Listed here are 9 sheets that contain selenium with their minimum direct gap, ionisation energy and electron affinity, each obtained from a PBE calculation in GPAW 26.7.0. The crystal structures used here had been relaxed beforehand with rev-vdW-DF2.

| crystal | form | minimum direct gap (eV) | ionisation energy (eV) | electron affinity (eV) |
|---|---|---|---|---|
| SnSe | 2 layers | 1.0 | 4.282 | 3.47 |
| WSe2 | turned 180°, Se over a hollow | 1.6 | 5.009 | 3.53 |
| B2SeC | 3 layers | 2.8 | 3.843 | 3.62 |
| MoSe2 | 3 layers | 1.4 | 5.058 | 4.04 |
| GaSe | 3 layers | 1.3 | 5.349 | 4.10 |
| PtSnP2Se6 | single layer | 1.0 | 5.149 | 4.16 |
| Sb4Te3Se3 | single layer | 1.0 | 4.947 | 4.29 |
| ZrSe2 | 3 layers | 0.9 | 5.490 | 5.29 |
| ZrSn2Se6 | single layer | 0.7 | 5.707 | 5.50 |

- The highest ionisation energy in the table belongs to ZrSn2Se6, at 5.707 eV, and the lowest to B2SeC, at 3.843 eV.
- Crystals with a higher ionisation energy mostly have a larger electron affinity as well, though not in every case.
- For MoSe2 and Sb4Te3Se3, things go the other way: MoSe2 leads in ionisation energy with 5.058 eV against 4.947 eV, but its electron affinity is smaller, at 4.04 eV compared with 4.29 eV.